# Crystals of space group Im-3: density, formation energy and lattice parameter a

The table lists 6 crystals of space group Im-3 with their density, formation energy and lattice parameter a. Every value comes from my PBE calculations in the unnamed code.

| crystal | density (g/cm³) | formation energy (eV/atom) | a (Å) |
|---|---|---|---|
| LaOs4Bi12 | 11.9 | 0.1655 | 9.8321 |
| SrOs4Sb12 | 9.1 | -0.1267 | 9.4470 |
| LaOs4Sb12 | 9.4 | -0.1775 | 9.4269 |
| FeSb3 | 7.2 | -0.0145 | 9.1830 |
| LaOs4As12 | 9.3 | -0.3582 | 8.6353 |
| LaOs4P12 | 7.8 | -0.6448 | 8.1394 |

- There is a loose tendency for crystals with a higher formation energy to have a larger lattice parameter a too.
- Compare FeSb3 with SrOs4Sb12. The formation energy of FeSb3 is -0.0145 eV/atom, that of SrOs4Sb12 -0.1267 eV/atom, but the lattice parameter a of FeSb3, 9.1830 Å, is smaller than that of SrOs4Sb12, 9.4470 Å.
- The lattice parameter a ranges from 8.1394 Å for LaOs4P12 up to 9.8321 Å for LaOs4Bi12.
- Going down the group, the lattice parameter a rises at every step: LaOs4P12 8.1394 Å, LaOs4As12 8.6353 Å, LaOs4Sb12 9.4269 Å, LaOs4Bi12 9.8321 Å.

I would expect the measured densities to be a bit higher, since PBE usually gives slightly larger volumes.